## Point defects in crystals that contain palladium compared by distance to the site's neighbours, change in volume per atom, density of states near the Fermi level and maximum atomic spin moment

Calculations with PBE in VASP gave the distance to the site's neighbours, change in volume per atom, density of states near the Fermi level and maximum atomic spin moment of the 9 point defects in crystals that contain palladium in this table.

```
crystal     crystal structure                      defect  mean distance to neighbours (Å)  change in volume (%)  DOS within 0.4 eV of the Fermi level (states/eV per atom)  max. spin moment of an atom (μB)
Ni2Pd                  I4/mmm  Au-doped, cell of 27 atoms                             2.67                  2.17                                                      1.478                              0.76
Co2Pd               CdI2 type                    5.56% Zn                             2.65                  0.85                                                      1.069                              1.80
Fe2Pd3Pt3                P4mm                    12.5% Cu                             2.77                 -0.20                                                      1.013                              3.27
FeAuPd6                P4/mmm  Pt-doped, cell of 32 atoms                             2.80                 -0.45                                                      1.001                              3.30
Co5Pd                   P-6m2                       5% Fe                             2.58                  0.45                                                      0.996                              2.77
FePd                     R-3m  Ni-doped, cell of 32 atoms                             2.65                 -1.09                                                      0.980                              2.92
NiPd2RuGe2              P-4m2  Mn-doped, cell of 24 atoms                             2.52                 -0.24                                                      0.597                              3.28
MnPd                CsCl type  Zn-doped, cell of 32 atoms                             2.66                 -0.24                                                      0.569                              3.90
CdPd5Se                P4/mmm  Co-doped, cell of 28 atoms                             2.79                 -1.37                                                      0.565                              2.27
```

Au-doped Ni2Pd has the largest change in volume per atom in the table, 2.17 %. Co-doped CdPd5Se has the smallest change in volume per atom, -1.37 %. Crystals with a larger change in volume per atom mostly have a higher density of states near the Fermi level. Zn-doped MnPd breaks this tendency: its change in volume per atom is larger than that of Ni-doped FePd (-0.24 % against -1.09 %), yet its density of states near the Fermi level is lower (0.569 states/eV per atom against 0.980 states/eV per atom).